## Lattice parameter b, band gap and mean nearest-neighbour distance for crystals of space group Cmcm that contain iodine

The table below lists the lattice parameter b, band gap and mean nearest-neighbour distance of 10 crystals of space group Cmcm that contain iodine, calculated with r2SCAN in VASP 6.6.1. Unlike the other columns, the mean atomic mass is taken from the formula rather than from any calculation.

<table>
<tr><th>crystal</th><th>b (Å)</th><th>band gap (eV)</th><th>mean nearest-neighbour distance (Å)</th><th>mean atomic mass (u)</th></tr>
<tr><td>AuI</td><td>14.228</td><td>0.00</td><td>2.9168</td><td>162</td></tr>
<tr><td>CuI</td><td>13.725</td><td>0.47</td><td>2.6934</td><td>95</td></tr>
<tr><td>AgI</td><td>13.586</td><td>1.05</td><td>2.9807</td><td>117</td></tr>
<tr><td>TlGeI3</td><td>14.803</td><td>1.86</td><td>3.1044</td><td>132</td></tr>
<tr><td>CsSnI3</td><td>15.707</td><td>1.94</td><td>3.3378</td><td>126</td></tr>
<tr><td>TlCdI3</td><td>14.882</td><td>2.47</td><td>3.1011</td><td>139</td></tr>
<tr><td>TlPbI3</td><td>15.222</td><td>2.52</td><td>3.2839</td><td>158</td></tr>
<tr><td>TlI</td><td>13.095</td><td>2.52</td><td>3.3448</td><td>166</td></tr>
<tr><td>CsPbI3</td><td>15.842</td><td>2.77</td><td>3.3750</td><td>144</td></tr>
<tr><td>KI</td><td>13.448</td><td>4.21</td><td>3.5203</td><td>83</td></tr>
</table>

Of the crystals listed, CsPbI3 has the largest lattice parameter b, at 15.842 Å, while TlI has the smallest, at 13.095 Å. I see no clear relation between the lattice parameter b and the mean atomic mass in this table. For CuI 13.725 Å, AgI 13.586 Å, AuI 14.228 Å, with one element exchanged down the periodic table, the lattice parameter b is not monotonic.